Calculated density and volume per atom for crystals with the half-Heusler structure

We use GPAW to calculate, with PBE, the density and volume per atom of 11 crystals with the half-Heusler structure. The table collects the results. The formula fixes the mean atomic mass, so no calculation enters it.

```
crystal  density (g/cm³)  mean atomic mass (u)  volume per atom (Å³)
ScHF               3.282                    22                10.957
LiZnAs             4.593                    49                17.744
MgCuSn             5.640                    69                20.273
ZrHO               5.674                    36                10.559
ZrTeO              6.006                    78                21.640
CeCuBi             8.879                   138                25.724
AlGaPt             9.090                    97                17.768
MnPtSi             9.382                    93                16.408
MnAuSn             9.525                   124                21.537
LaPtBi            10.646                   181                28.231
CePtBi            11.130                   181                27.064
```

On the whole, the crystals with the larger volume per atom also have the higher mean atomic mass. MgCuSn and MnPtSi break the tendency. The volume per atom is larger for MgCuSn (20.273 Å³, against 16.408 Å³), while the mean atomic mass is lower for MgCuSn (69 u, against 93 u). Another exception appears when we compare ZrTeO with AlGaPt. Although ZrTeO shows the larger volume per atom (21.640 Å³ against 17.768 Å³ for AlGaPt), its mean atomic mass is lower, with 78 u against 97 u. Splitting the table, we find a mean volume per atom of 27.006 Å³ among the 3 crystals that contain bismuth and 17.111 Å³ among the remaining ones. We find the largest volume per atom for LaPtBi, at 28.231 Å³, and the smallest volume per atom for ZrHO, at 10.559 Å³.

Volumes from PBE tend to be slightly larger than measured volumes. The densities therefore come out slightly too low.